Computed change in volume per atom and substitution energy for point defects in crystals that contain sulfur

Table 1 lists the change in volume per atom and substitution energy of 12 point defects in crystals that contain sulfur, calculated at the PET-MAD-S 1.6+D3(BJ) level with UPET 0.3.1.

```
crystal     crystal structure                                                               defect  change in volume (%)  substitution energy (eV)
HfSnS4                   P3m1                                           Sc-doped, cell of 24 atoms                −0.968                       0.5
W2TeS3                   P3m1                                            P-doped, cell of 24 atoms                −0.064                       1.4
Cd6Se5S                  P3m1                                           Te-doped, cell of 36 atoms                 1.143                       0.5
MoTeS                   P-3m1                                           Bi-doped, cell of 24 atoms                 0.230                       0.8
Sn3Se4S2                 P3m1                                           Nb-doped, cell of 36 atoms                −0.356                      −1.5
Mg2SO                  P4/mmm  Cl-doped, +0.5% biaxial strain in the (001) plane, cell of 32 atoms                 0.113                       0.6
Mg3Zn3SeS5               P3m1                                           Hg-doped, cell of 36 atoms                 1.567                       1.5
Zr3Se4S2                   R3                                           As-doped, cell of 36 atoms                −0.169                       2.5
GeSeS                    P3m1                                            N-doped, cell of 27 atoms                −2.151                       2.4
Sn4Se3S5                 P3m1                                           Sb-doped, cell of 36 atoms                 0.017                       1.2
W4TeSe6S                 P3m1                                            I-doped, cell of 48 atoms                 0.081                       0.8
ZrHfSeS3                 P3m1                                           Cl-doped, cell of 24 atoms                −0.873                      −1.1
```

Of all entries, As-doped Zr3Se4S2 has the highest substitution energy (2.5 eV) and Nb-doped Sn3Se4S2 the lowest (−1.5 eV). In the present data, substitution energy and change in volume per atom vary largely independently of each other.

All defects considered are neutral. Their energies are given for atoms exchanged with the pure elements.